Density of states near the Fermi level and formation energy of crystals that contain silicon

With Quantum ESPRESSO, the density of states near the Fermi level and formation energy were computed at the PBEsol level for 14 crystals that contain silicon, which are collected in the following table. These calculations give no indication of whether every crystal listed can be made. Some of the crystals exist only on paper.

```
crystal      structure  DOS within 0.2 eV of the Fermi level (states/eV per atom)  formation energy (eV/atom)
Si3Ge3Sn2C2        R3m                                                       0.18                       0.475
SiSn3            P-6m2                                                       0.15                       0.108
Co2NiSiGe2        P3m1                                                       0.55                      −0.188
VNiSiGe         Pmn2_1                                                       0.49                      −0.234
Na6SiSe          P-6m2                                                       0.27                      −0.283
HfWSi             Ima2                                                       0.50                      −0.476
Pt2Si         P6_3/mmc                                                       0.41                      −0.482
Co2NiSi6         P-3m1                                                       0.23                      −0.551
HfTi3Si4          Pmmm                                                       0.55                      −0.580
NiPtIr2Si4        Amm2                                                       0.28                      −0.609
LaNi2Si           R-3m                                                       0.71                      −0.667
PdPtSi2         P2_1/m                                                       0.24                      −0.690
NiPd3Pt2Si3         Pm                                                       0.21                      −0.724
Hf2GaSi         Pmn2_1                                                       0.45                      −0.751
```

At the upper end of the range of formation energy lies Si3Ge3Sn2C2 with 0.475 eV/atom. At the lower end lies Hf2GaSi with −0.751 eV/atom. The formation energy and the density of states near the Fermi level appear to be unrelated for the crystals listed here.